The band gaps given here for 18 crystals that contain zirconium were obtained by calculation, using MS2 as implemented in GPAW. All crystal structures in this set come from an earlier relaxation with PBEsol. The column with the mean atomic mass is derived from the formula of each crystal rather than calculated.

```
crystal    structure  mean atomic mass (u)  band gap (eV)
ZrHfSi2O8      I-4m2                  37.8          5.245
ZrSiO4      I4_1/amd                  30.6          5.149
Zr2HfO6           C2                  50.8          4.825
ZrHfO4         P-4m2                  55.6          4.639
ZrHfO4          Pban                  55.6          4.611
SrZrO3          Pnma                  45.4          4.148
ZrO2        P4_2/mnm                  41.1          3.988
ZrSiO4        P4/nbm                  30.6          3.845
BaZr2PbO6     P4/mmm                  62.3          3.457
ZrHfS4        P4/nbm                  66.3          1.051
MgZrInRu        P4mm                  82.9          0.000
ZrHfN2         P-6m2                  74.4          0.000
ZrHf5N6        P-3m1                  89.0          0.000
Zr2Cu         I4/mmm                  82.0          0.000
ZrN        rock salt                  52.6          0.000
ZrTaC2          R-3m                  74.0          0.000
Zr2HfTiN4       Cccm                  58.1          0.000
ZrHfV2Re2       Imm2                 124.0          0.000
```

As a general tendency, the mean atomic mass is lower where the band gap is larger. Not every pair follows the trend. Zr2HfO6, whose band gap is larger than that of ZrSiO4 (P4/nbm) (4.825 eV versus 3.845 eV), has a mean atomic mass of 50.8 u, which is higher than the 30.6 u found for ZrSiO4 (P4/nbm). Among the crystals, 9 contain oxygen. Their mean band gap is 4.434 eV, compared with 0.117 eV for the others.